The following table contains the density and mean nearest-neighbour distance of 8 crystals of space group P6_3mc. None of the values are measured. They were obtained from calculations with PET-OMat-S+D3(BJ) in UPET 0.3.1.

| crystal | density (g/cm³) | mean nearest-neighbour distance (Å) |
|---|---|---|
| NbGaC2 | 5.736 | 2.0312 |
| GaTe | 5.493 | 2.5657 |
| HfS2 | 6.171 | 2.5369 |
| AlGa2N3 | 5.180 | 1.9203 |
| PtS2 | 7.817 | 2.3878 |
| BiTeI | 6.872 | 3.1119 |
| MgI2 | 4.593 | 2.9105 |
| AlSe | 3.582 | 2.4558 |

The density does not follow the mean nearest-neighbour distance in any evident way here. In this set, BiTeI stands at the top in mean nearest-neighbour distance, with 3.1119 Å, and AlGa2N3 at the bottom, with 1.9203 Å.